Set: 11 sheets that contain iodine. Quantities: mean nearest-neighbour distance and interlayer binding energy. Source: PBE+D3(BJ) calculations in VASP.

| crystal | form | mean nearest-neighbour distance (Å) | binding energy of the two layers (J/m²) |
|---|---|---|---|
| NbIN | parallel, I over I | 2.351 | 0.39 |
| Al2GePbI2 | parallel, I over Pb | 2.828 | 0.27 |
| Ce2TeI2 | parallel, I over I | 3.146 | 0.17 |
| MgI2 | parallel, I over I | 2.914 | 0.14 |
| CuI | parallel, I over Cu | 2.593 | 0.32 |
| Cd2AsI | turned 180°, I over a hollow | 2.688 | 0.28 |
| PbI2 | parallel, I over a deeper I | 3.242 | 0.19 |
| LaLuGeI2 | turned 180°, I over Lu | 3.025 | 0.25 |
| Zn2PI | parallel, I over I | 2.407 | 0.32 |
| NiICl | parallel, Cl over Cl | 2.531 | 0.28 |
| Hf2IBrN2 | parallel, I over Br | 2.415 | 0.25 |

In most cases, where the mean nearest-neighbour distance is larger, the interlayer binding energy is lower. Compare Cd2AsI and Hf2IBrN2. Cd2AsI has the larger mean nearest-neighbour distance, 2.688 Å against 2.415 Å. Its interlayer binding energy, 0.28 J/m², is still higher than the 0.25 J/m² of Hf2IBrN2.